# Computed distance to the site's neighbours and change in volume per atom for point defects in crystals that contain germanium

The following table contains calculated values of the distance to the site's neighbours and change in volume per atom for 13 point defects in crystals that contain germanium. The calculations were performed in UPET with PET-OMat-S.

| crystal | crystal structure | defect | mean distance to neighbours (Å) | change in volume (%) |
|---|---|---|---|---|
| Ti3Co3SiGe2 | P-6 | Ga-doped, cell of 27 atoms | 2.5101 | 0.15 |
| SiGe4 | I-4m2 | 6.25% Al | 2.4752 | 0.56 |
| GeSn3Te4 | Cm | 6.25% As, +1.2% biaxial strain in the (10-10) plane | 2.9852 | -1.61 |
| Ge5Sn3 | P3m1 | 16.7% In | 2.7085 | 0.03 |
| GeSb2Te4 | R-3m | 25% I, +1.5% biaxial strain in the (0001) plane | 3.4292 | 8.52 |
| Si3GeC2 | Cmc2_1 | Bi-doped, cell of 24 atoms | 2.6749 | 2.65 |
| SiGePbC | P3m1 | 12.5% As, −2.4% biaxial strain in the (0001) plane | 2.4514 | 0.75 |
| Si4GeSn3 | P-43m | As-doped, cell of 32 atoms | 2.5149 | 0.29 |
| GeSnTeSe | Pmm2 | 25% Cu, −0.75% biaxial strain in the (001) plane | 2.6444 | -0.61 |
| K2Ge2Pb2O7 | P-3 | Ba-doped, cell of 39 atoms | 2.7829 | -1.04 |
| Si3Ge | P3m1 | 5.56% As | 2.4523 | -0.04 |
| Ir4Si3Ge | Pmc2_1 | 16.7% As | 2.6269 | 1.60 |
| Si3Ge12Sn | Pm | Al-doped, cell of 32 atoms | 2.5248 | 0.13 |

The distance to the site's neighbours ranges from 2.4514 Å for SiGePbC with 12.5% As to 3.4292 Å for GeSb2Te4 with 25% I. No clear relation between change in volume per atom and distance to the site's neighbours is apparent in this table. The 3 crystals that contain tellurium have a mean distance to the site's neighbours of 3.0196 Å, compared with 2.5722 Å for the remaining crystals.